The table below lists the density of states near the Fermi level, outward shift of the neighbours and maximum shift of a host atom of 9 point defects in crystals that contain boron, all calculated at the r2SCAN level with VASP 6.6.1.

| crystal | crystal structure | defect | DOS within 0.4 eV of the Fermi level (states/eV per atom) | mean outward shift of neighbours (Å) | max. shift of a host atom (Å) |
|---|---|---|---|---|---|
| W2B | I4/mcm | W vacancy, cell of 23 atoms | 0.457 | -0.04 | 0.11 |
| VB2 | P6/mmm | B vacancy, cell of 23 atoms | 0.356 | -0.04 | 0.04 |
| AlPd6BBi | P-6 | Pd vacancy (8-fold site), cell of 26 atoms | 0.337 | -0.11 | 0.11 |
| NaPt3B | P6/mmm | Na vacancy (20-fold site), cell of 29 atoms | 0.281 | -0.03 | 0.35 |
| RuReB4 | P-6m2 | Ru vacancy, cell of 23 atoms | 0.254 | -0.04 | 0.10 |
| NbB2 | P6/mmm | Nb vacancy, cell of 23 atoms | 0.240 | -0.04 | 0.04 |
| MgHfB4 | Pmmm | Mg-on-Hf antisite, cell of 24 atoms | 0.174 | 0.02 | 0.04 |
| AlBSbAs | R3m | Al-on-B antisite, cell of 28 atoms | 0.124 | 0.26 | 0.27 |
| AlBSbN | P3m1 | Al vacancy, cell of 35 atoms | 0.092 | 0.42 | 0.42 |

Of the crystals in the table, the Al vacancy in AlBSbN has the largest outward shift of the neighbours, at 0.42 Å, and the Pd vacancy in AlPd6BBi the smallest, at -0.11 Å. Taken as a whole, the table shows the density of states near the Fermi level decreasing as the outward shift of the neighbours increases, albeit not in every case. Compare the W vacancy in W2B with the Pd vacancy in AlPd6BBi: the outward shift of the neighbours is larger for the W vacancy in W2B (-0.04 Å, against -0.11 Å), whereas the density of states near the Fermi level is higher (0.457 states/eV per atom, against 0.337 states/eV per atom). Likewise, the Na vacancy in NaPt3B has a larger outward shift of the neighbours than the Nb vacancy in NbB2 (-0.03 Å and -0.04 Å respectively), but the density of states near the Fermi level of the Na vacancy in NaPt3B, at 0.281 states/eV per atom, is higher than that of the Nb vacancy in NbB2, at 0.240 states/eV per atom. If one separates the 3 crystals that contain aluminium from the others, the mean outward shift of the neighbours is 0.19 Å in the first group and -0.03 Å in the second.